### Computed bulk modulus and minimum optical phonon frequency for crystals of space group I-4m2

The table below lists the bulk modulus and minimum optical phonon frequency of 9 crystals of space group I-4m2, calculated with PBE in the unnamed plane-wave code.

```
crystal    bulk modulus (GPa)  min. optical phonon at Γ (cm⁻¹)
Ga3As2P                 65.91                            72.90
CsGaF4                  11.99                           -28.52
In3AsP2                 54.62                            54.08
GeSn3C2                 82.77                            61.22
Si9C                    98.79                           106.06
In3SbP2                 49.57                            43.55
AlGa4P5                 78.00                            76.67
Al3As2P                 72.17                            92.64
ZrNiRuSi2              183.22                           137.33
```

A crystal with a higher bulk modulus usually also has a higher minimum optical phonon frequency, with some exceptions. GeSn3C2 and Al3As2P run against this tendency. GeSn3C2 has the higher bulk modulus of the two (82.77 GPa and 72.17 GPa), while its minimum optical phonon frequency is lower (61.22 cm⁻¹ and 92.64 cm⁻¹). The 3 crystals that contain gallium have a mean minimum optical phonon frequency of 40.35 cm⁻¹, while the others average 82.48 cm⁻¹.

In the phonon table, negative frequencies denote imaginary modes. An imaginary mode shows that the structure is not stable in this form.